Maximum atomic spin moments of crystals that contain oxygen

The numbers below are calculated, not measured. They give maximum atomic spin moments for 10 crystals that contain oxygen, from WC runs in SIESTA. The structures were relaxed first, with PBEsol. These calculations used them as they were. The mean atomic mass column comes straight from the formula, not from the calculations.

| crystal | structure | mean atomic mass (u) | max. spin moment of an atom (μB) |
|---|---|---|---|
| Sr2NiWO6 | Fm-3m | 51 | 1.593 |
| HfVO4 | P2_1/c | 49 | 0.967 |
| La2CoSiO6 | P4/mmm | 46 | 1.487 |
| TaNb2VO8 | Pm | 45 | 1.764 |
| Zn2Cu5O7 | C2/m | 40 | 0.149 |
| VRuO3 | R3c | 40 | 1.087 |
| HfTiV2O8 | Immm | 38 | 0.951 |
| Fe2CoO4 | spinel | 34 | 2.106 |
| TiNi2O4 | spinel | 33 | 1.511 |
| TiVO4 | Cmmm | 27 | 0.903 |

Of all these crystals, Fe2CoO4 has the largest maximum atomic spin moment and Zn2Cu5O7 the smallest. The values are 2.106 μB and 0.149 μB. There is no clear trend between maximum atomic spin moment and mean atomic mass in these crystals.

The calculations say nothing about whether each crystal can be made. Some of them exist only on paper.